The following table contains the calculated elastic constant C11, degree of spin polarisation near the Fermi level, net spin moment per atom and Fermi velocity for 6 crystals that contain iron. All values were obtained with r2SCAN in the unnamed plane-wave code.

```
crystal             C11 (GPa)  degree of spin polarisation (%)  net moment per atom (μB)  mean Fermi velocity (×10⁵ m/s)
ZnFeCo2 (Heusler)         208                            63.06                      1.38                            3.05
Fe3As (Cu3Au type)        214                            19.22                      2.14                            5.39
FeCo2Pb (Heusler)         216                            80.75                      1.50                            9.45
InFeCo2 (Heusler)         221                            49.22                      1.38                            3.61
FeRu2Sn (Heusler)         319                            19.44                      1.09                            4.56
AlFeCo2 (Heusler)         391                            32.32                      1.25                            5.99
```

The elastic constant C11 tended to be lower where the net spin moment per atom was larger, with some exceptions. An exception was FeCo2Pb, whose net spin moment per atom of 1.50 μB exceeded the 1.38 μB of ZnFeCo2, while its elastic constant C11 of 216 GPa was higher than the 208 GPa of ZnFeCo2. The elastic constant C11 was highest for AlFeCo2 (391 GPa) and lowest for ZnFeCo2 (208 GPa).